Listed here are 13 crystals of space group Cmm2 together with their volume per atom, maximum atomic spin moment, formation energy and density, each obtained from a PBEsol calculation in VASP.

\begin{tabular}{lrrrr}
\hline
crystal & volume per atom (Å³) & max. spin moment of an atom (μB) & formation energy (eV/atom) & density (g/cm³) \\
\hline
RhWMo2O8 & 10.9 & 0.494 & -1.782 & 7.7 \\
Hf2VRuO8 & 11.2 & 0.717 & -2.646 & 7.9 \\
Hf2TiVO8 & 11.2 & 0.918 & -3.162 & 7.2 \\
HfTiV2O8 & 10.5 & 1.000 & -2.880 & 6.0 \\
Hf2TiWO8 & 11.6 & 1.054 & -3.018 & 8.5 \\
Al5Co3Cu4 & 12.8 & 1.244 & -0.020 & 6.1 \\
Zr2NbVO8 & 11.8 & 1.649 & -3.014 & 5.3 \\
Hf2NbVO8 & 11.6 & 1.675 & -3.082 & 7.5 \\
Mn3Fe5 & 10.7 & 2.176 & 0.051 & 8.6 \\
Li2VSeS & 18.2 & 2.474 & -0.811 & 3.2 \\
Hf2NbFeO8 & 11.7 & 3.983 & -2.846 & 7.5 \\
KEuAg5Pd5 & 19.2 & 6.485 & -0.159 & 9.1 \\
KEuZn5Pd5 & 17.6 & 6.509 & -0.436 & 8.2 \\
\hline
\end{tabular}

Crystals with a larger volume per atom mostly also have a larger maximum atomic spin moment. For Hf2TiWO8 (volume per atom 11.6 Å³, maximum atomic spin moment 1.054 μB) and Mn3Fe5 (volume per atom 10.7 Å³, maximum atomic spin moment 2.176 μB), the tendency fails: the larger volume per atom belongs to Hf2TiWO8, yet its maximum atomic spin moment is smaller. Hf2TiWO8 and Hf2NbFeO8 differ little in volume per atom (11.6 Å³ and 11.7 Å³) but clearly in maximum atomic spin moment (1.054 μB and 3.983 μB). The 8 crystals that contain oxygen have a mean volume per atom of 11.3 Å³, and the others one of 15.7 Å³. At 19.2 Å³, the volume per atom of KEuAg5Pd5 is the largest listed here. The smallest value, 10.5 Å³, is that of HfTiV2O8.